We calculated the lattice parameter a and density of 11 crystals of space group P3m1 that contain carbon with r2SCAN+SOC, using the unnamed code, and the results are listed below.

| crystal | a (Å) | density (g/cm³) |
|---|---|---|
| Si3Ge2C | 3.655 | 3.8 |
| Si2GeC | 3.451 | 3.8 |
| TaMo2SiC4 | 3.373 | 7.4 |
| TaSi2C3 | 3.162 | 6.5 |
| ZrMo2CN2 | 3.111 | 8.2 |
| MoSi2C3 | 3.100 | 4.7 |
| Si2SnC5 | 3.097 | 4.5 |
| V3WSi2C2 | 3.008 | 7.4 |
| Ta2V2CN | 3.005 | 11.1 |
| Nb2Mo2CN3 | 2.899 | 8.5 |
| Nb2W2CN3 | 2.893 | 12.0 |

If you compare pairs of crystals, the one with the higher density mostly has the smaller lattice parameter a. The tendency does not hold for TaMo2SiC4 and Si2SnC5. The density of TaMo2SiC4 is 7.4 g/cm³ and that of Si2SnC5 is 4.5 g/cm³, but the lattice parameter a of TaMo2SiC4 (3.373 Å) is larger than that of Si2SnC5 (3.097 Å). Crystals that contain silicon (7 of them) have a mean lattice parameter a of 3.264 Å, whereas the other crystals average 2.977 Å. Some of these crystals exist only on paper, and calculations of this kind do not show whether they can be made.